I ran PET-OMat-S calculations in UPET for 13 crystals with the spinel structure that contain oxygen, and the table collects the resulting minimum optical phonon frequency, elastic constant C44 and lattice parameter a.

```
crystal  min. optical phonon at Γ (cm⁻¹)  C44 (GPa)   a (Å)
LiCo2O4                           133.56       69.1   8.038
AlRu2O4                           167.38       11.4   8.442
HfFe2O4                           122.47       42.7   8.864
TiNi2O4                           152.62       84.4   8.413
Al2NiO4                           188.22      107.2   8.169
Ga2FeO4                           125.56      101.6   8.528
SiSn2O4                          -122.58       19.4   9.277
In2NiO4                            74.58       65.7   9.051
Rb2WO4                             38.86       14.4  10.538
Mn2SiO4                           103.09       83.5   8.473
Pt2SiO4                            55.36        2.8   8.725
K2WO4                              67.44       13.1  10.148
ZrFe2O4                           132.35       42.8   8.892
```

The minimum optical phonon frequency and the lattice parameter a broadly run in opposite directions here. A higher minimum optical phonon frequency usually means a smaller lattice parameter a, though not in every case. An example that does not fit is ZrFe2O4 against Mn2SiO4: 132.35 cm⁻¹ against 103.09 cm⁻¹ in minimum optical phonon frequency, but 8.892 Å against 8.473 Å in lattice parameter a, so the lattice parameter a of ZrFe2O4 is larger. Keep in mind that the phonon table reports imaginary frequencies as negative values. A structure that has one is not stable in this form.